Calculated density, minimum optical phonon frequency, maximum zone-centre phonon frequency without LO shift and shear modulus for crystals of space group Pm

I used UPET 0.3.1 with PET-OMat-S to calculate the density, minimum optical phonon frequency, maximum zone-centre phonon frequency without LO shift and shear modulus of the 9 crystals of space group Pm in this table.

| crystal | density (g/cm³) | min. optical phonon at Γ (cm⁻¹) | max. phonon at Γ, no LO shift (cm⁻¹) | shear modulus (GPa) |
|---|---|---|---|---|
| Al4B4P3N5 | 3.235 | 89.49 | 1012.43 | 98.0 |
| Si5SnN8 | 3.815 | 107.05 | 1064.80 | 88.0 |
| SiGeSnN4 | 4.913 | 79.54 | 969.50 | 51.3 |
| AlGaIn4Sb6 | 5.189 | 22.92 | 281.64 | 19.1 |
| ZrCu2PbS4 | 5.652 | 36.31 | 332.08 | 30.3 |
| AlGa3In2N6 | 5.871 | 91.54 | 715.89 | 84.3 |
| VNi3Si3Ge | 6.149 | 111.85 | 423.62 | 51.2 |
| Ni2Pd2Si3Sn | 7.427 | 91.72 | 362.64 | 46.2 |
| Co6NiRh | 9.430 | 88.11 | 272.96 | 95.7 |

Of all entries, Co6NiRh comes out with the highest density (9.430 g/cm³). The lowest density is that of Al4B4P3N5, at 3.235 g/cm³. On the whole, the density is lower where the maximum zone-centre phonon frequency without LO shift is higher. I note VNi3Si3Ge against AlGaIn4Sb6 as an exception: the maximum zone-centre phonon frequency without LO shift is 423.62 cm⁻¹ vs. 281.64 cm⁻¹, so the maximum zone-centre phonon frequency without LO shift of VNi3Si3Ge is higher, while its density, 6.149 g/cm³, is higher than the 5.189 g/cm³ I get for AlGaIn4Sb6. The 3 crystals that contain nickel have a mean density of 7.669 g/cm³, the others one of 4.779 g/cm³.

Calculations of this kind leave open whether all these crystals can be made. Some of them exist only on paper.